## Gap between filled and empty levels and distance to the site's neighbours across point defects in crystals that contain iodine

Here we have 7 point defects in crystals that contain iodine, and the table gives their gap between filled and empty levels and distance to the site's neighbours as we calculate them with r2SCAN in GPAW.

```
crystal	crystal structure	defect	gap between filled and empty levels (eV)	mean distance to neighbours (Å)
ZrPI	–	25% Te, sheet	0.000	2.98
CdI2	–	25% Al, sheet	0.234	3.00
Cu3AgI4	P-43m	Cd-doped, cell of 32 atoms	0.023	3.03
NbS2I2	–	25% Te, sheet	0.320	2.89
LiI	rock salt	Br-doped, cell of 32 atoms	4.903	2.87
MgScSe2I	I-4m2	Zr-doped, cell of 25 atoms	0.343	2.60
NaI	rock salt	25% Te	0.000	3.23
```

If we scan the distance to the site's neighbours column, NaI with 25% Te comes out on top and Zr-doped MgScSe2I ends up at the bottom. Distance to the site's neighbours and gap between filled and empty levels tend to pull in opposite directions here: a larger distance to the site's neighbours usually comes with a smaller gap between filled and empty levels. Cd-doped Cu3AgI4 breaks this: its distance to the site's neighbours is 3.03 Å against 2.98 Å for ZrPI with 25% Te, so it has the larger distance to the site's neighbours, yet its gap between filled and empty levels of 0.023 eV is larger than the 0.000 eV of ZrPI with 25% Te.